The values of ionisation energy, electron affinity and band gap shown here for 7 films that contain aluminium were obtained from calculations with optB88-vdW, run in SIESTA 5.4.2. Before these calculations, all structures were relaxed with PBE.

<table>
<tr><th>crystal</th><th>crystal structure</th><th>film</th><th>ionisation energy (eV)</th><th>electron affinity (eV)</th><th>band gap (eV)</th></tr>
<tr><td>Al2GaP3(010)</td><td>Cc</td><td>5.8 Å</td><td>5.538</td><td>5.1</td><td>0.462</td></tr>
<tr><td>AlGa2As2N(010)</td><td>Imm2</td><td>7.7 Å</td><td>4.547</td><td>4.3</td><td>0.210</td></tr>
<tr><td>AlGaInP3(010)</td><td>Imm2</td><td>4.0 Å</td><td>5.572</td><td>3.8</td><td>1.723</td></tr>
<tr><td>Al5Sb2P3(11-20)</td><td>R3m</td><td>8.2 Å</td><td>5.143</td><td>4.2</td><td>0.961</td></tr>
<tr><td>Al2Ga3P5(11-20)</td><td>R3m</td><td>3.9 Å</td><td>5.822</td><td>3.7</td><td>2.084</td></tr>
<tr><td>AlCuO2(11-20)</td><td>P6_3/mmc</td><td>7.2 Å</td><td>5.103</td><td>3.5</td><td>1.610</td></tr>
<tr><td>AlGa2SbAs2(11-20)</td><td>P3m1</td><td>4.2 Å</td><td>5.215</td><td>3.7</td><td>1.551</td></tr>
</table>

Crystals with a larger electron affinity tend to have a smaller band gap, though not in every case. The tendency does not hold for AlGaInP3(010) and AlGa2SbAs2(11-20). Although the electron affinity of AlGaInP3(010) is larger (3.8 eV compared with 3.7 eV), its band gap of 1.723 eV is larger than the 1.551 eV of AlGa2SbAs2(11-20). Among these crystals, Al2Ga3P5(11-20) has the largest band gap, 2.084 eV, and AlGa2As2N(010) has the smallest, 0.210 eV.